For 6 crystals of space group I4/mmm I calculated the density of states near the Fermi level, elastic constant C13 and elastic constant C44 with r2SCAN+rVV10, using VASP, and collected the results in the table below. Unlike the other columns, the mean atomic mass is simply worked out from the formula.

| crystal | mean atomic mass (u) | DOS within 0.2 eV of the Fermi level (states/eV per atom) | C13 (GPa) | C44 (GPa) |
|---|---|---|---|---|
| TaSi2 | 79.04 | 0.26 | 108.0 | 203 |
| Hf2Pd | 154.47 | 0.57 | 126.5 | 77 |
| Zr2Pd | 96.29 | 0.63 | 109.3 | 66 |
| Mg | 24.30 | 0.39 | 37.4 | 36 |
| Au | 196.97 | 0.27 | 154.9 | 35 |
| PdBi2 | 174.79 | 0.42 | 45.6 | 13 |

As a rough rule, crystals with a higher mean atomic mass here also tend to have a higher elastic constant C13, though not in every case. PdBi2 and Zr2Pd go against the trend. The mean atomic mass is higher for PdBi2 (174.79 u versus 96.29 u), but the elastic constant C13 of PdBi2 (45.6 GPa) is lower than that of Zr2Pd (109.3 GPa). Of all the entries, Mg has the lowest elastic constant C13 (37.4 GPa), while Au has the highest (154.9 GPa).